For this table I ran SevenNet with SevenNet-0 on 8 point defects in crystals that contain sulfur and took their defect formation energy and outward shift of the neighbours from the output.

| crystal | crystal structure | defect | defect formation energy (eV) | mean outward shift of neighbours (Å) |
|---|---|---|---|---|
| Mg2SeS | R3m | Se-on-S antisite (site 2 of 2), cell of 32 atoms | 0.30 | 0.09 |
| AgGaS2 | I-42d | Ag vacancy, cell of 31 atoms | 0.45 | -0.12 |
| CoSbS | P2_13 | S-on-Co antisite, cell of 24 atoms | 1.01 | 0.30 |
| Nb2CS | P6_3/mmc | C vacancy, cell of 31 atoms | 1.04 | 0.04 |
| Pb3SeS2 | I4/mmm | Pb vacancy (next to 2 S and 4 Se), cell of 29 atoms | 1.36 | 0.06 |
| Si2P2S | Cmc2_1 | P vacancy, cell of 29 atoms | 1.54 | -0.30 |
| Ga8Se5S3 | – | S vacancy (site 1 of 3), sheet, cell of 31 atoms | 2.05 | -0.18 |
| LiHS | Pmc2_1 | S vacancy (site 2 of 2), cell of 23 atoms | 2.26 | -1.38 |

The S-on-Co antisite in CoSbS comes out on top in outward shift of the neighbours at 0.30 Å, while the S vacancy in LiHS sits at the bottom with -1.38 Å. Where the defect formation energy is higher, the outward shift of the neighbours is mostly smaller. The Pb vacancy in Pb3SeS2 and the Ag vacancy in AgGaS2 don't fit the trend. Although the Pb vacancy in Pb3SeS2 has the higher defect formation energy (1.36 eV versus 0.45 eV), its outward shift of the neighbours is larger: 0.06 Å against -0.12 Å.

For the defect energies, atoms are exchanged with the pure elements, and the defects carry no charge.